Calculated values of net spin moments per atom, crystals of space group I4mm

Values of net spin moments per atom were calculated for 12 crystals of space group I4mm using PBEsol in FLEUR MaX-R8.1 and are tabulated here. No calculation is needed for the mean atomic mass, which is fixed by the formula.

```
crystal        net moment per atom (μB)  mean atomic mass (u)
MnCoPd                            0.000                    73
EuIn2SiGe                         1.382                    96
MnFeCo                            1.955                    57
Al8CoPtRh4Ru2                     0.021                    68
Fe4CoNi5Ru2                       1.221                    65
MnCoPt                            0.000                   103
FeCoPt                            1.558                   103
LuMn2AlAs                         0.766                    77
KMnTlF4                           0.714                    53
AlCoPtRu2                         0.319                    97
CsKMnF4                           0.714                    43
InFeMo                            0.359                    89
```

Crystals that contain iron, 4 in total, average 1.273 μB in net spin moment per atom, compared with 0.489 μB for the remaining ones. Sorting by net spin moment per atom does not produce any recognizable order in the mean atomic mass.

The calculations say nothing about whether all of these crystals can be made, and some of them exist only on paper.